Computed density and volume per atom for crystals of space group Pm-3n

We calculated the density and volume per atom of 15 crystals of space group Pm-3n with PBEsol as implemented in the unnamed plane-wave code, and the table that follows reports the values obtained. The mean atomic mass listed for each crystal follows from its formula alone and does not come from the calculations.

| crystal | density (g/cm³) | volume per atom (Å³) | mean atomic mass (u) |
|---|---|---|---|
| Co | 9.20 | 10.6 | 58.9 |
| Cr | 7.64 | 11.3 | 52.0 |
| V | 6.40 | 13.2 | 50.9 |
| Zn | 7.58 | 14.3 | 65.4 |
| Si | 3.24 | 14.4 | 28.1 |
| MgO | 2.30 | 14.6 | 20.2 |
| Ir | 21.83 | 14.6 | 192.2 |
| Re | 20.93 | 14.8 | 186.2 |
| Mo3Ir | 13.22 | 15.1 | 120.0 |
| Ga | 6.38 | 18.2 | 69.7 |
| In | 7.27 | 26.2 | 114.8 |
| Tl | 11.68 | 29.0 | 204.4 |
| Na | 1.04 | 36.5 | 23.0 |
| Sr | 2.77 | 52.5 | 87.6 |
| K | 0.91 | 71.3 | 39.1 |

A general tendency emerges from the data, in that a higher mean atomic mass is usually found in crystals with a higher density. One pair that departs from this trend is Cr and Sr. Although the density of Cr is higher (7.64 g/cm³ compared with 2.77 g/cm³), its mean atomic mass of 52.0 u is lower than the 87.6 u found for Sr. Although its atoms are heavier, Sr is the less dense of the two, because they take up more room: the volume per atom is 52.5 Å³, against 11.3 Å³ for Cr. As density is the mean atomic mass divided by the volume per atom, the larger volume accounts for the result.